The table below lists the band gap and formation energy of 10 crystals of space group Cm that contain oxygen, all calculated with PBEsol in GPAW.

| crystal | band gap (eV) | formation energy (eV/atom) |
|---|---|---|
| Ta2BiPSe4O4 | 1.4 | −1.2902 |
| MgZn2Cd2O5 | 0.4 | −1.4980 |
| ZrHfInTlO6 | 2.7 | −2.2868 |
| TiVW2O8 | 0.0 | −2.3045 |
| Si3GeO8 | 4.4 | −2.3951 |
| ZrTi2Pb3O9 | 2.1 | −2.4188 |
| LaScNb2O8 | 2.9 | −3.1113 |
| ZrTi3O8 | 2.3 | −3.1875 |
| Lu2ScNbO7 | 4.0 | −3.3137 |
| Zr3HfO8 | 4.5 | −3.4634 |

The band gap runs from 0.0 eV for TiVW2O8 up to 4.5 eV for Zr3HfO8. On the whole, band gap goes down as formation energy goes up: where the formation energy is higher, the band gap tends to be smaller. Si3GeO8 and ZrTi3O8 go against this. Si3GeO8 has the higher formation energy of the two (−2.3951 eV/atom against −3.1875 eV/atom), yet its band gap is larger: 4.4 eV against 2.3 eV. ZrHfInTlO6 and TiVW2O8 have nearly the same formation energy (−2.2868 eV/atom and −2.3045 eV/atom) but clearly different values of band gap: 2.7 eV and 0.0 eV.

Band gaps from PBEsol are usually smaller than measured ones.